The table below lists the density of states near the Fermi level and density of 13 crystals that contain silver, all calculated with PBE+D3(BJ) in CP2K.

```
crystal,DOS within 0.2 eV of the Fermi level (states/eV per atom),density (g/cm³)
Li3Ag (Fm-3m),0.4,3.5
AgAu2Bi (F-43m),0.4,14.6
AlCu5AgSn (R3m),0.3,8.4
Li3Ag (P6_3/mmc),0.3,3.4
AlAgPbAs2 (Pmmm),0.4,6.0
Al3Ag2 (P-3m1),0.3,5.6
Ag2AuSn3 (Cmmm),0.4,9.8
Al5Cu4Ag (C2/m),0.2,5.7
Ag2HgSn (F-43m),0.4,10.7
Ag3Au (Cu3Au type),0.3,12.8
AgO2 (Cmcm),0.7,6.6
AgS2N (Imm2),0.4,4.4
AgSe (zinc blende),0.9,6.1
```

AgAu2Bi has the highest density in the table (14.6 g/cm³), and Li3Ag (P6_3/mmc) has the lowest density (3.4 g/cm³). As far as this table goes, the density doesn't follow the density of states near the Fermi level in any consistent way. Taking the 3 crystals that contain gold as one group, their mean density is 12.4 g/cm³, while the other crystals average 6.0 g/cm³.